Table of defect formation energy, outward shift of the neighbours and maximum atomic spin moment for gallium vacancies

For 9 gallium vacancies, the table gives the defect formation energy, outward shift of the neighbours and maximum atomic spin moment calculated with PBEsol in the unnamed code.

```
crystal,crystal structure,defect,defect formation energy (eV),mean outward shift of neighbours (Å),max. spin moment of an atom (μB)
GaInO3,Cm,"Ga vacancy (4-fold site), cell of 29 atoms",8.8,0.387,0.56
AlGa2InO6,Cm,"Ga vacancy (6-fold site), cell of 29 atoms",9.1,0.284,0.53
Ga2InN3,Cm,"Ga vacancy (site 1 of 4), cell of 23 atoms",7.6,0.210,0.54
Ga3AlN4,Cm,"Ga vacancy (site 2 of 3), cell of 31 atoms",7.4,0.186,0.51
GaN,zinc blende,"Ga vacancy, cell of 31 atoms",6.4,0.185,0.44
ScAl3Ga2N6,Cm,"Ga vacancy (site 1 of 2), cell of 35 atoms",7.6,0.181,0.45
Al2Ga2SnO8,C2/m,"Ga vacancy, cell of 38 atoms",10.2,0.174,0.61
Ga4CdO7,C2/c,"Ga vacancy (site 2 of 2), cell of 23 atoms",9.9,0.164,0.68
Ga2SeS2,I4_1md,"Ga vacancy, cell of 39 atoms",3.3,-0.430,0.29
```

In most cases, the crystals whose maximum atomic spin moment is larger also have a higher defect formation energy. Compared with the Ga vacancy in AlGa2InO6, the Ga vacancy in GaInO3 has the larger maximum atomic spin moment (0.56 μB against 0.53 μB), yet its defect formation energy, at 8.8 eV against 9.1 eV, is lower. Maximum atomic spin moment averages 0.59 μB among the 4 crystals that contain oxygen and 0.45 μB among the others. Maximum atomic spin moment ranges from 0.29 μB for the Ga vacancy in Ga2SeS2 to 0.68 μB for the Ga vacancy in Ga4CdO7. Here the defects carry no charge, and atoms are exchanged with the pure elements in computing their energies.